Effective electron mass, volume per atom and minimum direct gap for crystals that contain gold

Calculated effective electron mass, volume per atom and minimum direct gap for 13 crystals that contain gold are given in the table. The calculations used r2SCAN as implemented in VASP 6.6.1.

```
crystal,structure,electron mass (mₑ),volume per atom (Å³),minimum direct gap (eV)
ZnAu2O4,I4_1/a,1.40,12.004,1.638
Cu7AuO4,P2/m,1.20,13.432,0.624
CsAu3O2,P-3m1,1.02,26.095,2.320
CsAuC2N2,R-3,0.75,28.551,3.749
Au5Cl4F,I4/mmm,0.44,27.651,1.566
LaAuO2,Pnnm,0.42,17.034,2.646
HfGaAu,half-Heusler,0.42,19.983,1.168
RbAu3S2,C2/m,0.37,28.106,1.743
HfInAu,half-Heusler,0.36,22.075,1.042
NaAuTe4,P2/c,0.36,33.469,1.014
AlAu2BiO4,P-3m1,0.34,13.975,1.042
AuIrTe2,R-3m,0.28,27.188,1.377
Al5AuS8,F-43m,0.25,18.343,1.755
```

At the upper end of the minimum direct gap values is CsAuC2N2 with 3.749 eV. At the lower end is Cu7AuO4 with 0.624 eV. The minimum direct gap and the effective electron mass vary largely independently of each other in these data.